Crystals that contain arsenic: minimum direct gap and effective hole mass

I computed minimum direct gap and effective hole mass for 9 crystals that contain arsenic with WC, using GPAW 26.7.0. The results are in the table. Structural relaxation was done separately, with r2SCAN. The mean atomic mass is not computed. I derived it from the formula.

| crystal | structure | minimum direct gap (eV) | mean atomic mass (u) | hole mass (mₑ) |
|---|---|---|---|---|
| Al5AsP4 | Cm | 1.68 | 33.4 | 0.36 |
| SrMg2AsP | P4mm | 1.67 | 48.4 | 0.60 |
| Al3As2P | Imm2 | 1.46 | 43.6 | 0.27 |
| Al2Ga6AsP7 | P3m1 | 1.27 | 47.8 | 0.31 |
| GaB2Sb2As | Imm2 | 1.23 | 68.3 | 0.16 |
| Al3SbAs2 | Cm | 1.00 | 58.8 | 0.21 |
| Ga3As2P | Imm2 | 0.83 | 65.0 | 0.13 |
| Ga2InAsP2 | I-4m2 | 0.66 | 65.2 | 0.12 |
| Ga3In3AsP5 | P3m1 | 0.52 | 65.3 | 0.13 |

The minimum direct gap is largest for Al5AsP4, with 1.68 eV, and smallest for Ga3In3AsP5, with 0.52 eV. A larger effective hole mass tends to go with a larger minimum direct gap, though not in every case. One exception: SrMg2AsP has a larger effective hole mass than Al5AsP4, 0.60 mₑ against 0.36 mₑ, but its minimum direct gap is smaller, 1.67 eV against 1.68 eV. Averaged over the 5 crystals that contain gallium, the minimum direct gap is 0.90 eV. For the others it is 1.45 eV.

I cannot tell from these calculations whether every crystal here can be made. Some of them exist only on paper.